The effective electron mass, minimum direct gap and effective hole mass of crystals that contain oxygen

The table lists 8 crystals that contain oxygen. For each one it gives the effective electron mass, minimum direct gap and effective hole mass. All values were calculated with r2SCAN+D3(BJ) in GPAW 26.7.0. The structures themselves were not relaxed here. That was done before, with PBEsol.

| crystal | structure | electron mass (mₑ) | minimum direct gap (eV) | hole mass (mₑ) |
|---|---|---|---|---|
| BaO2 | I4/mmm | 0.54 | 2.6 | 3.03 |
| LiAlO2 | R-3m | 0.52 | 7.5 | 1.73 |
| Na2GeO3 | Cmc2_1 | 0.43 | 4.0 | 3.40 |
| AlGa3O6 | Cm | 0.29 | 3.5 | 3.39 |
| MgZnO2 | P-6m2 | 0.27 | 2.6 | 1.02 |
| ZnGeO3 | R3c | 0.25 | 2.2 | 2.53 |
| AlIn3O6 | Cm | 0.23 | 1.9 | 1.45 |
| MgZnCd2O4 | P3m1 | 0.17 | 0.5 | 0.59 |

At the top for minimum direct gap stands LiAlO2, with 7.5 eV. At the bottom stands MgZnCd2O4, with 0.5 eV. Crystals with a larger effective electron mass mostly have a larger minimum direct gap as well. The rule is not strict, though. Not every crystal fits. BaO2 has a larger effective electron mass than Na2GeO3, 0.54 mₑ against 0.43 mₑ. Yet its minimum direct gap is smaller, 2.6 eV against 4.0 eV.